The table below lists the substitution energy and density of states near the Fermi level of 11 calcium-doped crystals, which we calculate with r2SCAN in VASP.

\begin{tabular}{lrrrr}
\hline
crystal & crystal structure & defect & substitution energy (eV) & DOS within 0.4 eV of the Fermi level (states/eV per atom) \\
\hline
YMgAg & P-62m & Ca-doped, cell of 27 atoms & 0.213 & 0.8 \\
LuAl2 & cubic Laves & Ca-doped, cell of 24 atoms & 0.757 & 0.5 \\
Mg3Sc2Ru & P4/mmm & Ca-doped, cell of 54 atoms & 0.310 & 0.4 \\
LaPd2Sb2 & P4/nmm & Ca-doped, cell of 30 atoms & 1.063 & 0.4 \\
SrPt2Si & P6\_222 & Ca-doped, cell of 36 atoms & -0.035 & 0.4 \\
Sr6TaO8 & Fm-3m & Ca-doped, cell of 30 atoms & -0.138 & 0.3 \\
K2AuBr4 & P4/mmm & Ca-doped, cell of 28 atoms & -1.608 & 0.3 \\
YC2 & I4/mmm & Ca-doped, cell of 24 atoms & 0.746 & 0.2 \\
WSi2 & I4/mmm & Ca-doped, cell of 27 atoms & 3.867 & 0.2 \\
Sr2TiFeO6 & Fm-3m & Ca-doped, cell of 40 atoms & 0.323 & 0.2 \\
Y4ScAs5 & I4/m & Ca-doped, cell of 40 atoms & 0.632 & 0.1 \\
\hline
\end{tabular}

The substitution energy ranges from -1.608 eV for Ca-doped K2AuBr4 to 3.867 eV for Ca-doped WSi2. Across the table, the substitution energy gives no clear indication of the density of states near the Fermi level. Ca-doped LuAl2 and Ca-doped YC2 have nearly the same substitution energy, 0.757 eV and 0.746 eV, but their density of states near the Fermi level differs clearly: 0.5 states/eV per atom against 0.2 states/eV per atom. All defects here carry no charge. Their energies assume exchange of atoms with the pure elements.